**Survey of formation energy, volume per atom and density across crystals that contain molybdenum**

Listed below are the formation energy, volume per atom and density of 7 crystals that contain molybdenum, as obtained from calculations at the rSCAN level with VASP 6.6.1.

| crystal | structure | formation energy (eV/atom) | volume per atom (Å³) | density (g/cm³) |
|---|---|---|---|---|
| ReWMoS9 | P3m1 | -0.0004 | 26.82 | 3.9 |
| Al10WMo | P312 | -0.2306 | 15.10 | 5.0 |
| ReWMoSe9 | P3m1 | 0.1857 | 30.80 | 5.3 |
| ReWMoO9 | P3m1 | -2.0021 | 13.52 | 6.2 |
| CrMo7N8 | P3m1 | -0.5498 | 9.81 | 8.8 |
| RuMoGe2 | P2_1 | -0.1573 | 14.80 | 9.6 |
| IrMo | P-3m1 | 0.1105 | 15.10 | 15.8 |

The volume per atom ranges from 9.81 Å³ for CrMo7N8 to 30.80 Å³ for ReWMoSe9. The data suggest a general tendency: where the formation energy is higher, the volume per atom is usually larger too. An exception is CrMo7N8. Its formation energy (-0.5498 eV/atom) is higher than that of ReWMoO9 (-2.0021 eV/atom), yet its volume per atom, 9.81 Å³, is smaller than the 13.52 Å³ of ReWMoO9.